For 13 point defects in crystals that contain niobium, PBE calculations in GPAW yield the density of states near the Fermi level and defect formation energy shown in the table.

| crystal | crystal structure | defect | DOS within 0.4 eV of the Fermi level (states/eV per atom) | defect formation energy (eV) |
|---|---|---|---|---|
| TaNbN2 | Pmm2 | Nb-on-Ta antisite, cell of 32 atoms | 0.09 | -0.1 |
| NbWSi4 | C2/m | Si-on-W antisite, cell of 36 atoms | 0.25 | 3.5 |
| Hf5Nb3N8 | P2/m | Nb-on-Hf antisite (site 2 of 3), cell of 32 atoms | 0.29 | 1.2 |
| TaNbAl6 | C2/m | Ta-on-Al antisite (next to 8 Al, 3 Nb and 1 Ta), cell of 24 atoms | 0.32 | 1.8 |
| TiNbC2 | R-3m | Nb-on-Ti antisite, cell of 28 atoms | 0.33 | 0.5 |
| Ta2NbSi6 | C222 | Si-on-Ta antisite, cell of 36 atoms | 0.33 | 4.3 |
| YNbC2 | R-3m | Y vacancy, cell of 27 atoms | 0.34 | 6.5 |
| NbC | rock salt | C interstitial, cell of 33 atoms | 0.35 | 6.0 |
| NbAlRu2 | P4/mmm | Ru vacancy, cell of 31 atoms | 0.38 | 2.2 |
| Nb2AlC | P6_3/mmc | Nb vacancy, cell of 31 atoms | 0.40 | 4.0 |
| HfTa2NbC3 | R3m | Nb-on-Ta antisite (6-fold site), cell of 28 atoms | 0.42 | 0.1 |
| TiNbAl6 | C2/m | Al vacancy (next to 8 Al, 1 Nb and 3 Ti), cell of 23 atoms | 0.50 | 2.6 |
| NbPd2MoSi2 | Pmn2_1 | Si-on-Nb antisite, cell of 24 atoms | 0.62 | 2.4 |

These results do not tie the defect formation energy to the density of states near the Fermi level in any consistent way. The Si-on-Nb antisite in NbPd2MoSi2 tops the table in density of states near the Fermi level with 0.62 states/eV per atom. The Nb-on-Ta antisite in TaNbN2 sits at the bottom with 0.09 states/eV per atom. We treat the defects as neutral and take their energies for atoms exchanged with the pure elements.